Each row of the table is one of 6 films that contain gallium. The columns give the minimum direct gap and electron affinity. All entries were obtained with LDA in GPAW with local orbitals.

| crystal | crystal structure | film | minimum direct gap (eV) | electron affinity (eV) |
|---|---|---|---|---|
| GaInSb2(100) | Pmn2_1 | 4.4 Å | 1.3 | 3.77 |
| GaAl3As4(010) | Cm | 8.0 Å | 1.7 | 3.93 |
| RbGaBrF3(100) | – | 7 Å, Br at the surface | 4.1 | 3.07 |
| RbGaClF3(100) | – | 7 Å, Cl at the surface | 5.1 | 3.20 |
| RbGaF4(100) | – | 7 Å, F at the surface | 5.2 | 3.53 |
| RbGaHF3(100) | – | 7 Å, H at the surface | 6.0 | 1.54 |

No crystal in the table exceeds the minimum direct gap of RbGaHF3(100), which is 6.0 eV. None falls below that of GaInSb2(100), which is 1.3 eV. The minimum direct gap and the electron affinity tend to move in opposite directions. This holds for most entries. An exception appears with RbGaF4(100) and RbGaBrF3(100). With 5.2 eV, RbGaF4(100) has the larger minimum direct gap, while RbGaBrF3(100) has 4.1 eV. The electron affinity of RbGaF4(100), 3.53 eV, is larger than the 3.07 eV of RbGaBrF3(100).